Calculated values of gap between filled and empty levels, outward shift of the neighbours, defect formation energy and maximum shift of a host atom are given below for 10 point defects in crystals that contain sulfur. All calculations used LDA and were run in CP2K 2026.2.

```
crystal,crystal structure,defect,gap between filled and empty levels (eV),mean outward shift of neighbours (Å),defect formation energy (eV),max. shift of a host atom (Å)
Mo4Te4Se3S,Pm,"Se vacancy (site 1 of 3), cell of 23 atoms",0.0,-0.04,3.45,0.059
CdSbS2Br,C2/m,"Br vacancy, cell of 29 atoms",0.0,0.28,2.98,0.285
PbSnS2,Amm2,"S vacancy (5-fold site), cell of 23 atoms",0.0,-0.11,2.20,0.395
Zn5Cd5Te8S2,Cm,"Cd vacancy (site 4 of 5), cell of 39 atoms",0.0,-0.28,1.97,0.352
SnSeS,R3m,"Se-on-Sn antisite (site 2 of 2), cell of 24 atoms",0.3,-0.03,1.51,0.051
Sn4Se3S5,P3m1,"Se-on-Sn antisite (site 2 of 4), cell of 36 atoms",0.5,-0.02,1.45,0.057
Sn2SeS3,P3m1,"Se vacancy, cell of 23 atoms",0.0,0.01,1.44,0.508
GeSb2Te3S,R3m,"Ge-on-Te antisite (next to 6 Sb), cell of 28 atoms",0.0,-0.18,1.17,0.426
AgBiS2,R-3m,"Ag vacancy, cell of 27 atoms",0.0,0.16,0.18,0.198
GeSeS,–,"S-on-Se antisite, sheet, cell of 36 atoms",0.1,-0.02,-0.46,0.035
```

Crystals whose maximum shift of a host atom is larger mostly show a smaller gap between filled and empty levels. The Se-on-Sn antisite in Sn4Se3S5 and the S-on-Se antisite in GeSeS are an exception: the maximum shift of a host atom of the Se-on-Sn antisite in Sn4Se3S5 is larger (0.057 Å against 0.035 Å), but its gap between filled and empty levels of 0.5 eV is larger than that of the S-on-Se antisite in GeSeS (0.1 eV). The maximum shift of a host atom ranges from 0.035 Å for the S-on-Se antisite in GeSeS to 0.508 Å for the Se vacancy in Sn2SeS3. For the 5 entries that contain selenium, the mean maximum shift of a host atom is 0.142 Å. The remaining entries have a mean of 0.331 Å.